For 11 crystals that contain tellurium, the table gives band gap, mean nearest-neighbour distance and density as calculated with r2SCAN in VASP 6.6.1. The mean atomic mass follows directly from each formula.

```
crystal            band gap (eV)  mean nearest-neighbour distance (Å)  mean atomic mass (u)  density (g/cm³)
MgZn2BeTe4 (P3m1)          2.222                               2.5967                  84.3            4.941
In4TeSeS2 (Fmm2)           0.217                               2.7672                  91.2            5.265
In6Te (R-3m)               0.259                               2.7924                 116.6            5.355
GeSnTeS (P4/mmm)           0.000                               2.9246                  87.8            5.519
B2TeC (I-42d)              0.450                               1.8553                  40.3            5.804
Cd5HgTe6 (P31m)            0.876                               2.8397                 127.4            5.985
CdHgTeS (P3m1)             0.000                               2.6510                 118.2            6.453
SrPdTe (I4_1md)            0.244                               2.9063                 107.2            6.528
HgPbTeS (R3m)              0.000                               2.7441                 141.9            7.227
Hg2TeSe (P3m1)             0.000                               2.7263                 151.9            7.726
HgPbTe2 (R-3m)             0.000                               3.1263                 165.7            8.758
```

- Density and mean atomic mass tend to rise together, with a higher density mostly paired with a higher mean atomic mass.
- B2TeC and In4TeSeS2 run against this: B2TeC has the higher density (5.804 g/cm³ against 5.265 g/cm³), yet its mean atomic mass is lower (40.3 u against 91.2 u).
- The lower density of In4TeSeS2 compared with B2TeC comes from its volume per atom, 28.78 Å³ against 11.53 Å³. This more than offsets its heavier atoms.
- The density is highest for HgPbTe2 and lowest for MgZn2BeTe4, at 8.758 g/cm³ and 4.941 g/cm³.
- For the 5 crystals that contain mercury, the mean density is 7.230 g/cm³. For the rest it is 5.569 g/cm³.